For 9 crystals that contain titanium, minimum direct gaps were calculated with HSE06 in VASP. The table sums up what came out. The crystal structures had been relaxed beforehand with PBE. Keep in mind that the mean atomic mass is taken from the formula rather than calculated.

| crystal | structure | mean atomic mass (u) | minimum direct gap (eV) |
|---|---|---|---|
| ZrTiO4 | P2_1 | 34 | 4.15 |
| K3TiF7 | P4/mbm | 27 | 5.07 |
| TiAl2PbO6 | P4/mmm | 41 | 1.73 |
| TiSiO4 | Cc | 23 | 5.57 |
| TiTaAlO6 | P4_2nm | 39 | 3.54 |
| ZrTi3O8 | P-4m2 | 30 | 3.61 |
| Sr2HfTiO6 | Fm-3m | 50 | 3.99 |
| PbTiO3 | I4/mcm | 61 | 2.89 |
| Mg2TiSiO6 | R3 | 22 | 5.17 |

TiSiO4 comes out on top for minimum direct gap with 5.57 eV, while TiAl2PbO6 sits at the bottom with 1.73 eV. In most cases a larger minimum direct gap goes along with a lower mean atomic mass. Compare Sr2HfTiO6 with TiTaAlO6: Sr2HfTiO6 has the larger minimum direct gap, 3.99 eV against 3.54 eV, and still its mean atomic mass is higher, 50 u against 39 u.